For this numerical experiment the formation energy, lattice parameter c and volume per atom of 12 crystals of space group P2/m that contain silver were calculated with r2SCAN, using VASP, and the results are collected in the following table. No calculation was needed for the mean atomic mass, which is obtained directly from the chemical formula.

```
crystal     formation energy (eV/atom)  mean atomic mass (u)  c (Å)  volume per atom (Å³)
Al3Co2Ag                        −0.182                  51.1   6.51                 13.09
Al3Ni2Ag                        −0.356                  51.0   6.49                 13.34
GaInAg2O4                       −1.333                  58.0   6.52                 13.37
Al8CoNi4Ag                      −0.492                  44.1   7.09                 13.47
Al3Cu2Ag                        −0.079                  52.7   6.75                 14.26
LiGa2Ag                         −0.160                  63.6   7.16                 16.00
Al6Cu2Ag                         0.047                  44.1   6.96                 17.09
ScAg2AsS4                       −0.739                  58.0   6.65                 19.18
ScAg2SbS4                       −0.801                  63.8   6.76                 20.33
ScAg2BiS4                       −0.840                  74.7   6.85                 20.91
ScInAg2S4                       −0.961                  63.0   7.41                 23.19
InAgAu2Sn4                      −0.013                 136.4   7.90                 24.47
```

Of all the crystals listed, InAgAu2Sn4 shows the largest volume per atom (24.47 Å³) and Al3Co2Ag the smallest (13.09 Å³). On the whole, the volume per atom is larger where the lattice parameter c is larger, even if not every pair of crystals follows this pattern. An exception to the trend appears when Al8CoNi4Ag is compared with ScAg2AsS4. The lattice parameter c of Al8CoNi4Ag, 7.09 Å, is larger than that of ScAg2AsS4, 6.65 Å, and still its volume per atom is smaller, 13.47 Å³ against 19.18 Å³.